## Change in volume per atom and substitution energy computed for nickel-doped crystals

Calculated values of change in volume per atom and substitution energy for 12 nickel-doped crystals follow. Method: MACE-MPA-0, program: MACE 0.3.16.

```
crystal   crystal structure                      defect  change in volume (%)  substitution energy (eV)
ZrTiSi4                Amm2  Ni-doped, cell of 30 atoms                  -0.4                      0.13
Au                      fcc  Ni-doped, cell of 27 atoms                  -1.4                      0.44
TiNbCo4               F-43m  Ni-doped, cell of 24 atoms                   0.1                     -0.09
CuSn              NiAs type  Ni-doped, cell of 32 atoms                  -0.7                     -0.50
Ru                      fcc  Ni-doped, cell of 27 atoms                  -0.7                      0.19
SrLiSbS3             P2_1/c  Ni-doped, cell of 24 atoms                  -2.3                      2.51
MnCo2Sn             Heusler  Ni-doped, cell of 32 atoms                   0.3                     -0.08
Fe2Co3Ge              P-3m1  Ni-doped, cell of 36 atoms                  -0.4                      0.35
Fe                      fcc  Ni-doped, cell of 27 atoms                  12.4                      0.06
AlPd              CsCl type  Ni-doped, cell of 32 atoms                  -0.9                      0.58
HgTe            zinc blende  Ni-doped, cell of 32 atoms                  -3.2                      0.53
Co                      hcp  Ni-doped, cell of 36 atoms                   0.0                     -0.01
```

Ni-doped Fe has the largest change in volume per atom in the table, 12.4 %, and Ni-doped HgTe the smallest, -3.2 %. As a rule, the entries with higher substitution energies show smaller changes in volume per atom. Compare Ni-doped Fe with Ni-doped CuSn: substitution energy 0.06 eV and -0.50 eV, change in volume per atom 12.4 % and -0.7 %. Here the higher substitution energy comes with the larger change in volume per atom. The defects carry no charge. Each energy assumes atoms are exchanged with the pure elements.